For 13 films that contain silicon we now have surface energy and mean nearest-neighbour distance, calculated at the PET-OMAD-S level in UPET. They are all in the table.

| crystal | crystal structure | film | surface energy (J/m²) | mean nearest-neighbour distance (Å) |
|---|---|---|---|---|
| IrSi(100) | Pnma | 8.3 Å | 2.773 | 2.386 |
| CuSiAsS(11-20) | R3m | 5.6 Å | 0.619 | 2.219 |
| Pd2SiGe(010) | Pmc2_1 | 12.5 Å | 1.652 | 2.433 |
| Si2N2O(110) | Cmc2_1 | 9.4 Å | 1.923 | 1.656 |
| WMoSi3Ge(110) | P4mm | 4.6 Å | 2.049 | 2.516 |
| TiSiC2(10-10) | P6_3mc | 5.5 Å | 1.722 | 1.856 |
| HfTiMo2Si4(100) | C2/m | 12.5 Å | 2.403 | 2.469 |
| SiC(11-20) | R-3m | 6.1 Å | 2.529 | 1.662 |
| TiPtSiGe(100) | Pmn2_1 | 3.7 Å | 1.433 | 2.398 |
| Si3GeC2(100) | I-4m2 | 4.9 Å | 1.595 | 1.950 |
| Pd2Si(10-10) | P-62m | 16.7 Å | 1.693 | 2.431 |
| NbPdSi(001) | Pnma | 3.7 Å | 2.245 | 2.464 |
| Nb2SiN3(10-10) | P-3m1 | 5.0 Å | 1.937 | 1.913 |

- In this table, mean nearest-neighbour distance and surface energy don't show any clear relation.
- Of all crystals in the table, IrSi(100) has the highest surface energy (2.773 J/m²) and CuSiAsS(11-20) the lowest surface energy (0.619 J/m²).
- IrSi(100) and TiPtSiGe(100) have nearly the same mean nearest-neighbour distance (2.386 Å and 2.398 Å) but clearly different surface energies: 2.773 J/m² and 1.433 J/m².